For each of 14 crystals of space group Pmmm that contain oxygen, the effective electron mass, volume per atom, density and band gap were calculated with r2SCAN using VASP and are given in the table below.

| crystal | electron mass (mₑ) | volume per atom (Å³) | density (g/cm³) | band gap (eV) |
|---|---|---|---|---|
| HfTiSi2O8 | 0.9 | 9.73 | 5.841 | 2.0 |
| Zr3SiO8 | 0.9 | 10.26 | 5.795 | 1.9 |
| Ti2SiSnO8 | 0.9 | 10.29 | 4.984 | 1.7 |
| ZrSiO4 | 0.7 | 10.56 | 4.804 | 2.0 |
| Zr2SiGeO8 | 0.4 | 10.91 | 5.215 | 1.9 |
| HfSiSn2O8 | 0.3 | 11.21 | 7.062 | 2.4 |
| Hf2SiSnO8 | 0.5 | 11.26 | 7.763 | 2.6 |
| Zr2SiSnO8 | 0.6 | 11.51 | 5.499 | 2.2 |
| MgZnCd2O4 | 0.2 | 11.66 | 6.738 | 0.5 |
| Hf3GeO8 | 0.4 | 11.72 | 8.694 | 2.2 |
| HfSn3O8 | 0.3 | 12.22 | 7.500 | 2.4 |
| Sr4ZrTi3O12 | 0.7 | 12.57 | 5.135 | 2.5 |
| BaSrHfTiO6 | 0.7 | 13.25 | 6.857 | 2.8 |
| BaSrHfSnO6 | 0.4 | 13.96 | 7.355 | 4.2 |

Of all entries, BaSrHfSnO6 has the largest volume per atom (13.96 Å³). The smallest belongs to HfTiSi2O8 (9.73 Å³). The volume per atom and the band gap tend to rise together. Where the volume per atom is larger, the band gap is mostly larger.

MgZnCd2O4 departs from the tendency relative to HfTiSi2O8: a larger volume per atom (11.66 Å³ against 9.73 Å³) with a smaller band gap (0.5 eV against 2.0 eV). For the 3 crystals that contain strontium, the mean volume per atom is 13.26 Å³, compared with 11.03 Å³ for the others.